## Calculated bulk modulus, minimum direct gap and Young's modulus of crystals of four elements

Calculations with PBEsol in VASP gave the bulk modulus, minimum direct gap and Young's modulus of 7 crystals of four elements. The table below shows the results.

```
crystal     structure  bulk modulus (GPa)  minimum direct gap (eV)  Young's modulus (GPa)
Sr2ZrTiO6       Fm-3m              174.55                    2.411                    252
Zn2GeSnO6        C2/m              127.11                    1.552                    177
AlGa2InAs4      I-42m               65.94                    0.470                     94
LiAlGeO4          I-4               60.45                    4.276                     87
TiCdCu2S4       I-42m               83.52                    0.827                     50
CsKZnSe2        P-4m2               27.85                    1.060                     18
LiCSN          P6_3mc               16.20                    4.414                     14
```

The bulk modulus and the Young's modulus tend to rise together. A higher bulk modulus usually goes with a higher Young's modulus. TiCdCu2S4 and AlGa2InAs4 are an exception. TiCdCu2S4 has the higher bulk modulus (83.52 GPa against 65.94 GPa). Yet its Young's modulus is lower, at 50 GPa against 94 GPa. The lowest bulk modulus is found for LiCSN, with 16.20 GPa. The highest is found for Sr2ZrTiO6, with 174.55 GPa. Averaged over the 3 crystals that contain oxygen, the bulk modulus is 120.70 GPa. Averaged over the others, it is 48.38 GPa. These calculations do not tell whether each crystal can be made. Some are known only on paper.